For 9 crystals of four elements, the table gives the mean nearest-neighbour distance and maximum atomic spin moment. These values come from calculations with PBE+D3(BJ), carried out in VASP 6.6.1. The mean atomic mass in the table is taken from the formula rather than from the calculations.

| crystal | mean nearest-neighbour distance (Å) | mean atomic mass (u) | max. spin moment of an atom (μB) |
|---|---|---|---|
| MnBi2Te2Se2 (R3m) | 2.867 | 127 | 4.21 |
| CeBiSe2Cl2 (P4mm) | 2.822 | 96 | 0.85 |
| VW3Se3S5 (P3m1) | 2.423 | 83 | 0.73 |
| VPtSe2S2 (P2/m) | 2.428 | 78 | 1.25 |
| NbReMo2S8 (P-6m2) | 2.413 | 61 | 0.36 |
| MgCuBr3Cl (Cm) | 2.495 | 61 | 0.42 |
| V2Sn3Se2S8 (P3m1) | 2.517 | 58 | 1.23 |
| VSnSeS3 (Cm) | 2.424 | 57 | 0.83 |
| VWMo2S8 (P-6m2) | 2.386 | 57 | 0.73 |

As a rule, though not a strict one, the crystals with a larger mean nearest-neighbour distance are also those with a larger maximum atomic spin moment. One exception is CeBiSe2Cl2 compared with VPtSe2S2. Although the mean nearest-neighbour distance of CeBiSe2Cl2 is larger, at 2.822 Å against 2.428 Å, its maximum atomic spin moment of 0.85 μB is smaller than the 1.25 μB of VPtSe2S2.